## Maximum atomic spin moments of crystals of four elements

rSCAN calculations in VASP 6.6.1 supplied the maximum atomic spin moments of the 8 crystals of four elements in the following table. Geometries were taken from a prior relaxation with PBE. Mean atomic masses were obtained from the formulae rather than computed.

```
crystal             mean atomic mass (u)  max. spin moment of an atom (μB)
ScTaFe3Pt3 (P-4m2)                   122                               2.5
Fe3WMo2Ge2 (Pmm2)                     86                               2.7
AlRuBi2O6 (R3)                        64                               0.7
ZrHf2VO8 (Pmm2)                       52                               1.1
Mn6Ga2CN (P4/mmm)                     50                               3.0
HfTi2VO8 (Cmm2)                       38                               1.0
CaZnFe4O8 (R3m)                       33                               4.0
LiTiPbH6 (P4/nmm)                     30                               0.8
```

Whether the maximum atomic spin moment is high or low tells little about the mean atomic mass of these crystals. The largest maximum atomic spin moment belongs to CaZnFe4O8 (4.0 μB) and the smallest to AlRuBi2O6 (0.7 μB).